# A table of crystals of three elements and their minimum optical phonon frequency, mean nearest-neighbour distance and maximum zone-centre phonon frequency without LO shift

MACE was used to compute the minimum optical phonon frequency, mean nearest-neighbour distance and maximum zone-centre phonon frequency without LO shift of 14 crystals of three elements with MACE-MPA-0. The table collects the results.

```
crystal            min. optical phonon at Γ (cm⁻¹)  mean nearest-neighbour distance (Å)  max. phonon at Γ, no LO shift (cm⁻¹)
TiVC (P4/nmm)                                191.0                                2.034                                   620
Ta3Mo2C5 (Immm)                              -90.9                                2.213                                   605
TaNb4N5 (P-6m2)                               82.2                                2.226                                   560
SrHfO2 (R3m)                                  76.5                                2.140                                   536
Ta2CrN3 (P-62m)                             -134.0                                2.024                                   448
Al5SbAs4 (Cm)                                 71.0                                2.489                                   335
Mg2AsI (R3m)                                  50.8                                2.600                                   328
AgGaS2 (I-42d)                                42.0                                2.382                                   325
AlGaRu2 (P4/mmm)                             123.0                                2.616                                   294
SrClF (P4/nmm)                                94.3                                2.724                                   291
MgZn2P2 (P-3m1)                               94.5                                2.508                                   279
Al2TeS (P4/mmm)                             -204.8                                2.779                                   247
Co3Cu2Ru (P3m1)                               63.3                                2.510                                   243
Au3Pd3Sn2 (P-6m2)                             13.6                                2.903                                   143
```

The mean nearest-neighbour distance ranges from 2.024 Å for Ta2CrN3 up to 2.903 Å for Au3Pd3Sn2. As a rule, the mean nearest-neighbour distance goes down as the maximum zone-centre phonon frequency without LO shift goes up. It is a tendency, not a law. Ta3Mo2C5 and Ta2CrN3 go against the trend. The maximum zone-centre phonon frequency without LO shift is 605 cm⁻¹ for Ta3Mo2C5 and 448 cm⁻¹ for Ta2CrN3. But the mean nearest-neighbour distance is 2.213 Å for Ta3Mo2C5 and 2.024 Å for Ta2CrN3, so it is larger for Ta3Mo2C5.

In the table, a negative phonon frequency stands for an imaginary one. An imaginary frequency means the structure is not stable in this form.